A table of mean nearest-neighbour distance and maximum atomic spin moment for crystals of two elements

What we had here were 12 crystals of two elements, and for each of them we calculated the mean nearest-neighbour distance and maximum atomic spin moment with PBEsol, using VASP.

```
crystal,mean nearest-neighbour distance (Å),max. spin moment of an atom (μB)
PaBr4 (I4_1/amd),2.8106,1.02
VAu3 (P4/mmm),2.7633,1.40
Li11Co2 (I-43m),2.6475,1.06
FeNi2 (I4/mmm),2.4636,2.54
GdNi5 (P6/mmm),2.4621,6.75
Fe3Ni5 (Pm),2.4459,2.60
AlCo3 (Fm-3m),2.4225,1.63
Fe3Co (Pmma),2.4212,2.62
FeCo (Cm),2.4091,2.60
Fe3Co2 (Fmmm),2.4066,2.38
VO2 (I4/m),1.8430,1.01
VO2 (I4/mmm),1.7620,0.96
```

GdNi5 stood out with the largest maximum atomic spin moment of the set, 6.75 μB, and VO2 (I4/mmm) with the smallest maximum atomic spin moment, 0.96 μB. We looked for a link between maximum atomic spin moment and mean nearest-neighbour distance and, for these crystals, did not find a clear one. We grouped together the 3 crystals that contain nickel. Their maximum atomic spin moment averaged 3.96 μB, while the other crystals averaged 1.63 μB.